Listed are 11 crystals of four elements with their effective electron mass, density and mean nearest-neighbour distance, each calculated with PBEsol in the unnamed code.

\begin{tabular}{lrrrr}
\hline
crystal & structure & electron mass (mₑ) & density (g/cm³) & mean nearest-neighbour distance (Å) \\
\hline
InBiC3N6 & R3c & 1.29 & 4.249 & 1.427 \\
CaZnC2O6 & R-3 & 1.02 & 3.518 & 1.477 \\
LaAl2BO6 & R32 & 0.45 & 5.000 & 1.706 \\
Cu2HIO & Pnma & 0.21 & 5.245 & 1.726 \\
KAgSiO3 & C2/c & 0.43 & 4.388 & 1.885 \\
LiWSbO6 & Imma & 1.03 & 5.078 & 1.984 \\
LiMoBiO6 & Imma & 1.07 & 4.764 & 2.000 \\
Ba2Ti3PbO9 & P-3m1 & 0.60 & 6.894 & 2.138 \\
Ba2TiSnO6 & P4/mmm & 0.39 & 6.726 & 2.158 \\
Sr2ZrSnO6 & Amm2 & 0.32 & 5.812 & 2.179 \\
Na2BiSbTe4 & C2/m & 0.13 & 5.853 & 3.109 \\
\hline
\end{tabular}

Of the crystals listed, Ba2Ti3PbO9 has the highest density, at 6.894 g/cm³, and CaZnC2O6 the lowest density, at 3.518 g/cm³. A higher density mostly goes with a larger mean nearest-neighbour distance. An exception is Cu2HIO: its density is higher than that of LiMoBiO6 (5.245 g/cm³ against 4.764 g/cm³), yet its mean nearest-neighbour distance is smaller (1.726 Å against 2.000 Å). Nearly equal in density (5.812 g/cm³ and 5.853 g/cm³), Sr2ZrSnO6 and Na2BiSbTe4 differ clearly in mean nearest-neighbour distance (2.179 Å and 3.109 Å).